For 10 point defects in crystals that contain gallium, the density of states near the Fermi level and defect formation energy were calculated with PBEsol using GPAW. The results are given in the table below.

```
crystal	crystal structure	defect	DOS within 0.4 eV of the Fermi level (states/eV per atom)	defect formation energy (eV)
Ti4AlGaC2	P-6m2	Ti-on-Al antisite, cell of 32 atoms	0.5	1.257
GaIn2SbAs2	P3m1	As vacancy (next to 1 Ga and 3 In), cell of 23 atoms	0.2	2.257
Al6Ga	C2/m	Ga-on-Al antisite (next to 10 Al and 2 Ga), cell of 35 atoms	0.4	0.037
GaInBiSb	R3m	Sb vacancy, cell of 27 atoms	0.3	1.397
GaIn2Sb3	P3m1	Li interstitial, cell of 25 atoms	0.1	-0.305
Ga2Rh5As	Pbam	Rh vacancy (next to 2 As, 4 Ga and 8 Rh), cell of 31 atoms	0.5	1.191
Ga2SbAs	P3m1	Ga interstitial, cell of 37 atoms	0.2	1.331
GaMoAs	Fmm2	Mo-on-As antisite, +0.8% biaxial strain in the (110) plane, cell of 27 atoms	0.4	2.477
Hf3Ti2Ga3	P6_3/mcm	Hf-on-Ti antisite, cell of 32 atoms	0.8	0.243
TiGa3	I4/mmm	Ga vacancy (site 2 of 2), cell of 35 atoms	0.5	1.288
```

Among these crystals, the density of states near the Fermi level reached its maximum of 0.8 states/eV per atom for the Hf-on-Ti antisite in Hf3Ti2Ga3 and its minimum of 0.1 states/eV per atom for the Li interstitial in GaIn2Sb3. The density of states near the Fermi level and the defect formation energy did not show any consistent trend with respect to each other in this set.